Listed here are 14 crystals that contain tin with their mean nearest-neighbour distance, maximum zone-centre phonon frequency without LO shift and density. These are calculated values, obtained with PET-OMat-S in UPET, not measurements.

| crystal | mean nearest-neighbour distance (Å) | max. phonon at Γ, no LO shift (cm⁻¹) | density (g/cm³) |
|---|---|---|---|
| MgSn (rock salt) | 3.00 | 202 | 4.4 |
| InAuPdSn (F-43m) | 2.99 | 121 | 10.8 |
| SnPbSeS (R3m) | 2.97 | 179 | 6.6 |
| Sr4HgSnS6 (P-3m1) | 2.96 | 256 | 4.5 |
| NiCuAgSn (Pmn2_1) | 2.68 | 196 | 9.5 |
| Ni3Pd3Sn2 (Pmm2) | 2.66 | 222 | 10.2 |
| Cd5SnSe4S2 (P3m1) | 2.66 | 259 | 4.9 |
| ZnSnS2 (Pmmm) | 2.63 | 272 | 5.0 |
| HfSnPb2S6 (Pmm2) | 2.53 | 390 | 5.5 |
| Si2Ge3Sn (P3m1) | 2.47 | 373 | 4.4 |
| Si5Sn2 (Imma) | 2.45 | 496 | 3.8 |
| CrSnS4 (Cmmm) | 2.39 | 346 | 4.0 |
| HfSn5O6 (P-6) | 2.30 | 617 | 7.2 |
| Zn2CdSnO4 (P3m1) | 2.08 | 498 | 5.9 |

The mean nearest-neighbour distance and the maximum zone-centre phonon frequency without LO shift tend to run in opposite directions here. Where the mean nearest-neighbour distance is larger, the maximum zone-centre phonon frequency without LO shift is mostly lower. MgSn and SnPbSeS show an exception. The mean nearest-neighbour distance is larger for MgSn (3.00 Å, against 2.97 Å for SnPbSeS), yet the maximum zone-centre phonon frequency without LO shift of MgSn is higher: 202 cm⁻¹ against 179 cm⁻¹. The highest maximum zone-centre phonon frequency without LO shift in the table belongs to HfSn5O6 (617 cm⁻¹). The lowest maximum zone-centre phonon frequency without LO shift belongs to InAuPdSn (121 cm⁻¹).